## Band gap and effective hole mass of crystals of three elements

The table below gives band gap and effective hole mass for 12 crystals of three elements, calculated with PBE using SIESTA 5.4.2. All crystal structures were first relaxed with LDA, and the calculations were then done on those structures. The mean atomic mass is included for reference. It follows from the formula and involves no calculation of the crystal.

| crystal | structure | band gap (eV) | hole mass (mₑ) | mean atomic mass (u) |
|---|---|---|---|---|
| YNbO4 | P-4m2 | 1.7 | 1.4 | 41.0 |
| LuTaO4 | P-4m2 | 2.0 | 1.4 | 70.0 |
| LuTaO4 | Pc | 3.6 | 2.6 | 70.0 |
| ZnCd6S7 | I-4m2 | 1.5 | 0.3 | 68.9 |
| MgPbS2 | R3m | 1.2 | 0.7 | 73.9 |
| TiSiC2 | P3m1 | 1.1 | 1.0 | 25.0 |
| Sr3Ca2O5 | C2/m | 3.3 | 0.8 | 42.3 |
| TiGe3C4 | P3m1 | 1.1 | 0.5 | 39.2 |
| Mg7ZnO8 | Cmmm | 3.8 | 1.8 | 22.7 |
| HgPbS2 | R3m | 1.0 | 0.7 | 118.0 |
| WAs2O7 | P2_1/c | 2.7 | 2.0 | 44.6 |
| NaAu3S2 | Fd-3m | 0.4 | 0.6 | 113.0 |

The largest effective hole mass here is that of LuTaO4 (Pc), 2.6 mₑ, and the smallest is that of ZnCd6S7, 0.3 mₑ. Across the table, a larger band gap tends to go with a larger effective hole mass. ZnCd6S7 and HgPbS2 are an example where the tendency fails: the band gap of ZnCd6S7 is larger (1.5 eV against 1.0 eV), and still its effective hole mass, 0.3 mₑ, is smaller than the 0.7 mₑ found for HgPbS2. Compare Sr3Ca2O5 with YNbO4 as well: Sr3Ca2O5 has the larger band gap of the two, 3.3 eV against 1.7 eV, and still its effective hole mass, 0.8 mₑ, is smaller than the 1.4 mₑ found for YNbO4.